The table below lists the effective electron mass, ionisation energy, effective hole mass and minimum direct gap of 9 sheets that contain tellurium, all calculated with r2SCAN+D3(BJ) in VASP 6.6.1.

\begin{tabular}{lrrrrr}
\hline
crystal & form & electron mass (mₑ) & ionisation energy (eV) & hole mass (mₑ) & minimum direct gap (eV) \\
\hline
HgPbTe2 & single layer & 0.077 & 5.43 & 0.1 & 0.744 \\
As2Te3 & 2 layers & 0.087 & 4.83 & 0.2 & 0.741 \\
Bi2Te3 & 3 layers & 0.098 & 5.20 & 0.4 & 0.813 \\
TiGeTe6 & 2 layers & 0.128 & 4.89 & 0.2 & 0.517 \\
InSiTe3 & 3 layers & 0.276 & 5.38 & 0.3 & 0.845 \\
GaTeCl & 3 layers & 0.313 & 6.81 & 0.3 & 2.738 \\
Sn4TeSe4S3 & single layer & 0.320 & 6.25 & 0.4 & 1.048 \\
WMoTe2S2 & 2 layers & 0.467 & 5.14 & 2.7 & 1.352 \\
W2TeSe3 & 2 layers & 0.653 & 5.33 & 0.4 & 1.418 \\
\hline
\end{tabular}

As a rule, though not without exceptions, the crystals whose effective electron mass is larger also have a larger minimum direct gap. Look at TiGeTe6 and HgPbTe2 to see that the rule is not strict: TiGeTe6 has a larger effective electron mass (0.128 mₑ against 0.077 mₑ), but a smaller minimum direct gap (0.517 eV against 0.744 eV).

We see a further exception when WMoTe2S2 is compared with GaTeCl. Here WMoTe2S2 has the larger effective electron mass, 0.467 mₑ against 0.313 mₑ for GaTeCl. Its minimum direct gap, however, is smaller: 1.352 eV for WMoTe2S2 and 2.738 eV for GaTeCl. The minimum direct gap ranges from 0.517 eV for TiGeTe6 up to 2.738 eV for GaTeCl.